The table below lists the formation energy, mean nearest-neighbour distance and density of 14 crystals that contain gallium. I calculated all values with WC in SIESTA.

| crystal | structure | formation energy (eV/atom) | mean nearest-neighbour distance (Å) | density (g/cm³) |
|---|---|---|---|---|
| AlGa7Au4 | Amm2 | -0.24 | 2.64 | 9.47 |
| GaInBi2 | R-3m | 0.07 | 3.00 | 8.88 |
| ScGaN2 | R-3m | -1.30 | 2.18 | 5.68 |
| GaInSb2 | R3m | -0.08 | 2.71 | 5.55 |
| Ga5InSb3AsP2 | Cm | -0.19 | 2.49 | 5.15 |
| AlGa2N3 | P3m1 | -1.07 | 1.93 | 5.14 |
| Al2Ga3InSb6 | P3m1 | -0.10 | 2.69 | 5.06 |
| GaIn3SbP3 | Pmm2 | -0.15 | 2.52 | 4.96 |
| GaSi | I-4m2 | 0.22 | 2.60 | 4.81 |
| GaIn3P4 | P-43m | -0.23 | 2.46 | 4.56 |
| GaCuS2 | Amm2 | -0.57 | 2.27 | 4.37 |
| Al3GaO6 | Cm | -2.86 | 1.81 | 4.16 |
| Al2Ga2As3P | Pm | -0.41 | 2.43 | 4.13 |
| Al3Ga3AsP5 | Cm | -0.48 | 2.38 | 3.42 |

Of all the crystals in the table, GaSi has the highest formation energy, 0.22 eV/atom. The lowest formation energy, -2.86 eV/atom, belongs to Al3GaO6. The mean nearest-neighbour distance and the formation energy largely move in step: the larger the one, the higher the other, as a rule.

The rule does not hold for AlGa7Au4 compared with Ga5InSb3AsP2. Its mean nearest-neighbour distance is larger (2.64 Å versus 2.49 Å), but its formation energy is lower (-0.24 eV/atom versus -0.19 eV/atom). Likewise, GaInSb2 has a larger mean nearest-neighbour distance than GaSi (2.71 Å and 2.60 Å), while the formation energy of GaInSb2, -0.08 eV/atom, is lower than the 0.22 eV/atom of GaSi. The 6 crystals that contain indium have a mean formation energy of -0.11 eV/atom, the others one of -0.84 eV/atom.